**Calculated minimum direct gaps for crystals that contain zinc**

For 19 crystals that contain zinc, the minimum direct gaps were calculated with HSE06@PBE, using GPAW 26.7.0. The results are given in the following table. Structural relaxation had been carried out earlier with PBEsol, not with the method of these calculations. The column for mean atomic mass is obtained from the formula of each crystal and not from the calculations.

| crystal | structure | mean atomic mass (u) | minimum direct gap (eV) |
|---|---|---|---|
| Zn3CdSeS3 | Pm | 60 | 2.7 |
| ZnIn2Se4 | Aem2 | 87 | 1.7 |
| Na3ZnCl5 | I4/mcm | 35 | 5.2 |
| ZnTeH4N2 | P2_1 | 28 | 3.2 |
| ZnCdTeSe | R3m | 96 | 1.5 |
| Zn4SeS3 | P-43m | 55 | 3.0 |
| MgZn2Se2S | I-4m2 | 58 | 3.0 |
| Zn2Al2O5 | P6_3/mmc | 29 | 4.0 |
| MgZn2S3 | Imm2 | 42 | 3.7 |
| NaZnF3 | Pnma | 29 | 6.3 |
| Zn3CdTeSe3 | Cm | 84 | 1.2 |
| ZnSn2O5 | Cmcm | 48 | 2.9 |
| Zn2GeO3 | Cm | 42 | 2.7 |
| ZnTl3Cl5 | I4/mcm | 95 | 4.0 |
| MgZn7S8 | Pm | 46 | 3.5 |
| MgZn7Te8 | Pm | 94 | 2.2 |
| Zn2CdSe3 | P6_3mc | 80 | 1.8 |
| MgZn2O3 | P6_3mc | 34 | 3.2 |
| MgZnSi2O6 | R3 | 24 | 6.8 |

In general, the minimum direct gap is smaller where the mean atomic mass is higher. ZnTl3Cl5 and Zn2GeO3 do not follow the tendency. The mean atomic mass is 95 u for ZnTl3Cl5 and 42 u for Zn2GeO3, so higher for ZnTl3Cl5, while the minimum direct gap of ZnTl3Cl5 (4.0 eV) is larger than that of Zn2GeO3 (2.7 eV). A nearly equal mean atomic mass (96 u for ZnCdTeSe, 95 u for ZnTl3Cl5) does not bring an equal minimum direct gap here: the values are 1.5 eV and 4.0 eV.